The density of states near the Fermi level, change in volume per atom and distance to the site's neighbours of the 8 point defects in crystals that contain oxygen in the following table are calculated values, obtained with PBE+D3(BJ) as implemented in VASP.

| crystal | crystal structure | defect | DOS within 0.4 eV of the Fermi level (states/eV per atom) | change in volume (%) | mean distance to neighbours (Å) |
|---|---|---|---|---|---|
| GaAgSO | Pmm2 | 12.5% Cl | 0.081 | 1.43 | 2.6720 |
| CdSn5O6 | Pm | 16.7% N | 0.172 | −1.48 | 2.2058 |
| Sr2CuBr2O2 | I4/mmm | S-doped, cell of 35 atoms | 0.177 | −1.47 | 2.8094 |
| VWO4 | P-6m2 | N-doped, cell of 24 atoms | 0.235 | 0.21 | 1.9064 |
| CuSnO2 | P4mm | Sb-doped, cell of 32 atoms | 0.273 | 5.03 | 2.1313 |
| SnO | P4/nmm | 25% H, −0.75% biaxial strain in the (001) plane | 0.304 | −4.80 | 2.2979 |
| PtIrO4 | P-3m1 | 6.25% Cl, −1.6% biaxial strain in the (0001) plane | 0.461 | 5.04 | 2.3879 |
| PtRhO4 | P3m1 | F-doped, cell of 24 atoms | 0.516 | 0.35 | 2.2163 |

Of all the crystals in the table, F-doped PtRhO4 shows the highest density of states near the Fermi level (0.516 states/eV per atom) and GaAgSO with 12.5% Cl the lowest (0.081 states/eV per atom). The values give no clear sign that the density of states near the Fermi level depends on the change in volume per atom here. Although the change in volume per atom of Sb-doped CuSnO2 (5.03 %) is almost equal to that of PtIrO4 with 6.25% Cl (5.04 %), their densities of states near the Fermi level differ markedly, at 0.273 states/eV per atom and 0.461 states/eV per atom.